**Point defects in crystals that contain iridium: change in volume per atom and distance to the site's neighbours**

Listed are 7 point defects in crystals that contain iridium with their change in volume per atom and distance to the site's neighbours, as calculated with PBEsol in the unnamed code.

```
crystal  crystal structure                      defect  change in volume (%)  mean distance to neighbours (Å)
Ir3Si               I4/mcm                    12.5% Ge                   0.5                            2.550
Ir                     fcc                    6.25% Ag                   0.9                            2.755
AlInIr6             P4/mmm  Co-doped, cell of 32 atoms                  -0.7                            2.752
NbIr3           Cu3Au type                    16.7% Co                  -2.8                            2.719
IrO2              P4_2/mnm  Er-doped, cell of 24 atoms                   3.9                            2.124
IrRu                    Cm  Mo-doped, cell of 30 atoms                   0.4                            2.694
Cr3Ir                Pm-3n                      25% Co                  -2.4                            2.478
```

The change in volume per atom varies without clear regard to the distance to the site's neighbours.